Calculated with LDA in GPAW 26.7.0, the volume per atom and density of states near the Fermi level of 15 crystals of space group I4/mmm are collected in the table below.

```
crystal   volume per atom (Å³)  DOS within 0.2 eV of the Fermi level (states/eV per atom)
CaPd2As2                18.098                                                       0.36
TlCu2Se2                19.346                                                       0.43
SrPd2Ge2                18.900                                                       0.55
AlCu3                   11.551                                                       0.31
AuSn2                   22.299                                                       0.34
GaSe                    19.393                                                       0.24
CaFe2As2                15.345                                                       0.48
SrAl2Ag2                20.984                                                       0.52
Zr2Au                   19.949                                                       0.53
Nb2V                    15.556                                                       1.50
Tl4Bi3Sb                28.459                                                       0.47
Ta2V                    15.686                                                       1.46
ScCo2Si2                12.964                                                       0.50
Zr2HfN3                 11.364                                                       0.30
ScCu2Si2                13.901                                                       0.23
```

For these crystals, knowing the density of states near the Fermi level says little about the volume per atom. The volume per atom ranges from 11.364 Å³ for Zr2HfN3 to 28.459 Å³ for Tl4Bi3Sb.